### Effective electron masses across a set of crystals of three elements

We calculated the effective electron masses of 9 crystals of three elements with GLLB-SC, using GPAW. The results are shown in the table below. Before these calculations, the crystal structures had been relaxed with PBE+D3(BJ). The mean atomic mass is given for reference. It follows from the formula and is not something the calculations produce.

```
crystal   structure  electron mass (mₑ)  mean atomic mass (u)
BiSbI6         P312                0.39                 136.5
MoTeSe        P-3m1                0.55                 100.8
WSeS          P-3m1                0.51                  98.3
WSeS             Cm                0.52                  98.3
Mo4Se7S        P3m1                0.61                  80.7
PtSnS4         P2/m                0.49                  73.7
PtSnS4         P3m1                0.56                  73.7
Sn4Se3S5       P3m1                0.35                  72.7
WMo3S8        P-6m2                0.60                  60.7
```

If we compare the mean atomic mass with the effective electron mass, no clear pattern appears. Knowing one of them here does not tell us much about the other. If we pick out the 3 crystals that contain molybdenum, their mean effective electron mass comes to 0.59 mₑ. The others have a mean effective electron mass of 0.47 mₑ.